Here we have 7 crystals of space group P2_1/c, and the table gives their lattice parameter b, density and volume per atom as we calculate them with HSE06 in the unnamed plane-wave code.

| crystal | b (Å) | density (g/cm³) | volume per atom (Å³) |
|---|---|---|---|
| Ag2SO3 | 7.9852 | 5.3 | 15.3 |
| PdIrGe2 | 6.2875 | 11.8 | 15.6 |
| ZrO2 | 5.1985 | 5.8 | 11.7 |
| ScTaPb2O6 | 5.7279 | 9.2 | 13.3 |
| HfO2 | 5.1746 | 10.1 | 11.6 |
| Al4RuOs | 7.9493 | 8.0 | 13.8 |
| LaAs2 | 6.9598 | 6.4 | 25.1 |

LaAs2 has the largest volume per atom in the table, 25.1 Å³, and HfO2 has the smallest, 11.6 Å³. When the volume per atom goes up, the lattice parameter b mostly goes up with it.

Take PdIrGe2 and Al4RuOs. The volume per atom of PdIrGe2 is larger, 15.6 Å³ against 13.8 Å³, but its lattice parameter b, 6.2875 Å, is smaller than that of Al4RuOs, 7.9493 Å. The volume per atom doesn't separate Ag2SO3 from PdIrGe2 (15.3 Å³ against 15.6 Å³), but the lattice parameter b does: 7.9852 Å against 6.2875 Å. Averaging the volume per atom over the 4 crystals that contain oxygen gives 13.0 Å³. Over the remaining crystals it gives 18.2 Å³.